**Point defects in crystals that contain magnesium: defect formation energy, outward shift of the neighbours and maximum shift of a host atom**

For each of 10 point defects in crystals that contain magnesium, the file records the defect formation energy, outward shift of the neighbours and maximum shift of a host atom as calculated with SevenNet-l3i5 using SevenNet.

| crystal | crystal structure | defect | defect formation energy (eV) | mean outward shift of neighbours (Å) | max. shift of a host atom (Å) |
|---|---|---|---|---|---|
| MgZn2CdO4 | P3m1 | O vacancy (next to 1 Mg and 3 Zn), cell of 31 atoms | 4.6 | −0.073 | 0.12 |
| Mg4TeSeS2 | P3m1 | Mg vacancy (next to 3 S and 1 Te), cell of 31 atoms | 3.9 | −0.019 | 0.19 |
| MgCd4O5 | Immm | O vacancy (site 1 of 3), cell of 29 atoms | 2.8 | −0.110 | 0.15 |
| MgCdTe2 | R3m | Te vacancy (next to 3 Cd and 1 Mg), cell of 27 atoms | 2.5 | −0.238 | 0.96 |
| MgScB4 | Pmmm | Mg vacancy, cell of 23 atoms | 2.3 | 0.018 | 0.07 |
| ScAlMgO4 | R3m | Al-on-Sc antisite, cell of 28 atoms | 2.1 | −0.131 | 0.15 |
| MgO | R-3m | O vacancy, −2.4% biaxial strain in the (111) plane, cell of 31 atoms | 1.8 | 0.011 | 0.01 |
| MgRuSn4 | I4/mcm | Mg vacancy, cell of 23 atoms | 0.5 | −0.082 | 0.14 |
| Mg3Sb2P4 | P-43m | Sb vacancy (site 2 of 2), cell of 35 atoms | −0.5 | 0.134 | 0.13 |
| MgZn2Cd3O6 | P3m1 | Zn-on-Cd antisite (site 3 of 3), cell of 48 atoms | −1.0 | −0.182 | 0.26 |

There is a broad tendency for a larger maximum shift of a host atom to go with a smaller outward shift of the neighbours. The Mg vacancy in Mg4TeSeS2 and the Mg vacancy in MgRuSn4 go against this tendency. The maximum shift of a host atom of the Mg vacancy in Mg4TeSeS2 is larger (0.19 Å compared with 0.14 Å), but its outward shift of the neighbours, at −0.019 Å, is larger than the −0.082 Å of the Mg vacancy in MgRuSn4. Averaged over the 4 entries that contain cadmium, the outward shift of the neighbours is −0.151 Å, compared with −0.011 Å for the rest.